GPAW calculations at the PBEsol level gave the maximum shift of a host atom, gap between filled and empty levels and outward shift of the neighbours of 6 point defects in crystals that contain silicon shown in the table.

\begin{tabular}{lrrrrr}
\hline
crystal & crystal structure & defect & max. shift of a host atom (Å) & gap between filled and empty levels (eV) & mean outward shift of neighbours (Å) \\
\hline
Si3Ge7 & Imm2 & Ge vacancy (site 2 of 4), cell of 29 atoms & 1.964 & 0.00 & -0.6 \\
Si5SnC6 & Cm & C-on-Si antisite (site 5 of 5), cell of 24 atoms & 0.232 & 0.67 & -0.2 \\
SiGe2 & C2/m & Ge-on-Si antisite, +0.5\% biaxial strain in the (001) plane, cell of 36 atoms & 0.043 & 0.39 & 0.0 \\
Si2Ge3Sn & I-4m2 & Sn-on-Ge antisite (next to 2 Si and 2 Sn), cell of 30 atoms & 0.133 & 0.12 & 0.1 \\
SiC & P6\_3mc & Si vacancy (site 2 of 2), cell of 31 atoms & 0.327 & 0.38 & 0.3 \\
SiGe3 & R-3m & Si vacancy, cell of 31 atoms & 2.023 & 0.00 & -0.5 \\
\hline
\end{tabular}

For most crystals in the table, a larger gap between filled and empty levels corresponds to a smaller maximum shift of a host atom. One exception is the C-on-Si antisite in Si5SnC6. Its gap between filled and empty levels is larger than that of the Ge-on-Si antisite in SiGe2 (0.67 eV against 0.39 eV), but its maximum shift of a host atom, 0.232 Å, is larger than that of the Ge-on-Si antisite in SiGe2, 0.043 Å.